The table below lists the volume per atom, maximum zone-centre phonon frequency without LO shift, density and minimum optical phonon frequency of 15 crystals of space group P4/mmm that contain germanium, all calculated with SevenNet-0 in SevenNet 0.13.0.

```
crystal     volume per atom (Å³)  max. phonon at Γ, no LO shift (cm⁻¹)  density (g/cm³)  min. optical phonon at Γ (cm⁻¹)
SrCa6Ge                    37.12                                   169              2.2                            13.49
ZrTiGe2O6                  13.06                                   794              4.8                          -302.84
NbInGe2O6                  13.80                                   779              5.4                          -351.33
TiGe2SnO6                  12.53                                   865              5.4                          -284.10
SrCaGe2O6                  11.19                                   695              5.5                            55.03
Ru2Ge3SnO9                 12.57                                   838              6.0                          -245.84
CdGeSe2                    23.20                                   133              6.1                          -130.49
HfGeSO2                    16.74                                   539              6.3                          -204.16
GePb3S4                    25.65                                   255              6.7                          -184.32
LiGe2BiO6                  10.96                                   818              6.9                          -259.43
GePb3Se4                   28.55                                   154              7.3                          -123.96
BaGe2PbO6                  12.25                                   591              7.9                           -49.32
InAg2Ge                    19.89                                   119              8.4                            37.90
HfVGe2                     18.26                                   267              8.5                           -90.42
NiRuGe2                    13.90                                   188              9.1                           -59.56
```

The volume per atom ranges from 10.96 Å³ for LiGe2BiO6 up to 37.12 Å³ for SrCa6Ge. The volume per atom runs against the maximum zone-centre phonon frequency without LO shift here. In most pairs of crystals, the one with the higher maximum zone-centre phonon frequency without LO shift has the smaller volume per atom. SrCa6Ge and InAg2Ge are an example that does not fit. Although the maximum zone-centre phonon frequency without LO shift of SrCa6Ge is higher (169 cm⁻¹, versus 119 cm⁻¹ for InAg2Ge), its volume per atom is larger (37.12 Å³, versus 19.89 Å³). Another exception is found with ZrTiGe2O6 and BaGe2PbO6. ZrTiGe2O6 has the higher maximum zone-centre phonon frequency without LO shift of the two (794 cm⁻¹ against 591 cm⁻¹), yet its volume per atom is larger than that of BaGe2PbO6 (13.06 Å³ against 12.25 Å³). The 8 crystals that contain oxygen have a mean volume per atom of 12.89 Å³, while the rest average 23.80 Å³.

In the table of phonon frequencies, a negative entry is how an imaginary frequency is usually written. An imaginary frequency means that the structure is not stable in this form.